Here we list 9 point defects in crystals that contain nickel together with their distance to the site's neighbours and change in volume per atom. The values are results of PET-OMat-S calculations that we run in UPET.

```
crystal     crystal structure                      defect  mean distance to neighbours (Å)  change in volume (%)
NiSi                    P2_13  Ir-doped, cell of 32 atoms                             2.49                 1.325
CoNiPd                  P-3m1                    12.5% Zn                             2.62                 0.836
Al4Ni3                   R-3m                    8.33% Au                             2.70                 2.348
NiPt3Si4                   Pm                    6.25% As                             2.65                 1.028
CaNi4Si2Pb              P-6m2  Fe-doped, cell of 32 atoms                             2.43                 0.198
In2NiAu                  C2/m                    11.1% Pt                             2.81                 1.030
MgNi3C                  Pm-3m                    12.5% Li                             2.67                -0.614
Ni3PtSi4                   R3                      25% Al                             2.66                 0.760
NiO                 rock salt                    6.25% Au                             2.27                 2.827
```

The table places NiO with 6.25% Au at one end of the change in volume per atom range, with 2.827 %, and MgNi3C with 12.5% Li at the other, with -0.614 %. Sorting by distance to the site's neighbours does not bring the change in volume per atom values into any clear order. NiPt3Si4 with 6.25% As and MgNi3C with 12.5% Li have nearly the same distance to the site's neighbours (2.65 Å and 2.67 Å), but clearly different changes in volume per atom (1.028 % and -0.614 %).